### Computed outward shift of the neighbours and gap between filled and empty levels of point defects in crystals that contain nitrogen

Below are outward shift of the neighbours and gap between filled and empty levels for 10 point defects in crystals that contain nitrogen. Every value comes from r2SCAN calculations done in VASP 6.6.1.

| crystal | crystal structure | defect | mean outward shift of neighbours (Å) | gap between filled and empty levels (eV) |
|---|---|---|---|---|
| Sc3AlN4 | C2/m | N vacancy (next to 2 Al and 4 Sc), cell of 47 atoms | 0.1 | 0.00 |
| Sr6GaN5 | P6_3/mcm | Sr vacancy, cell of 23 atoms | 0.2 | 0.06 |
| Al2InB5N8 | I-4m2 | In-on-Al antisite, cell of 32 atoms | 0.2 | 3.15 |
| Al2InN3 | P3m1 | N vacancy (site 3 of 6), cell of 47 atoms | 0.0 | 0.00 |
| GaInN2 | R3m | In-on-Ga antisite, cell of 28 atoms | 0.2 | 0.50 |
| InAlN2 | P3m1 | N vacancy (next to 1 Al and 3 In), cell of 35 atoms | −0.1 | 0.00 |
| ScAl3N4 | Pm-3m | Al-on-Sc antisite, cell of 32 atoms | −0.1 | 2.99 |
| YSc2InN4 | I4/mmm | Y vacancy, cell of 31 atoms | 0.1 | 0.00 |
| GaAlN2 | Cm | Ga-on-Al antisite (site 2 of 3), cell of 36 atoms | 0.1 | 3.40 |
| Si3Sn3N8 | Pm | Si-on-Sn antisite (site 2 of 3), cell of 28 atoms | −0.2 | 2.09 |

Across these crystals, outward shift of the neighbours and gap between filled and empty levels do not follow each other in any evident way.